## Minimum optical phonon frequency and maximum zone-centre phonon frequency without LO shift across crystals of two elements

Below you'll find minimum optical phonon frequency and maximum zone-centre phonon frequency without LO shift for 9 crystals of two elements. These are calculated values (SevenNet-l3i5, run in SevenNet 0.13.0). The values for mean atomic mass follow from the formula alone and weren't calculated.

```
crystal     structure  mean atomic mass (u)  min. optical phonon at Γ (cm⁻¹)  max. phonon at Γ, no LO shift (cm⁻¹)
FeNi           P4/mmm                  57.3                            186.7                                   236
Si3Sn              Pm                  50.7                             61.9                                   444
FeRu           P4/mmm                  78.5                            105.7                                   303
Ta2Cl            C2/m                 132.4                            -95.8                                   223
Si3N4            P31c                  20.0                            186.2                                  1002
SnO2           rutile                  50.2                            111.9                                   724
Mn2Pd       CdI2 type                  72.1                            -36.6                                   429
CoAg          WC type                  83.4                             90.7                                   238
Ba2Si    antifluorite                 100.9                             48.5                                    71
```

Going up in minimum optical phonon frequency, the mean atomic mass mostly goes down: a higher minimum optical phonon frequency tends to come with a lower mean atomic mass. It doesn't hold for FeNi and SnO2. With 186.7 cm⁻¹ against 111.9 cm⁻¹, FeNi has the higher minimum optical phonon frequency of the two, yet its mean atomic mass (57.3 u) is higher than that of SnO2 (50.2 u). One thing to keep in mind with these phonon frequencies: the negative ones stand for imaginary frequencies, which point to the structure being unstable in this form.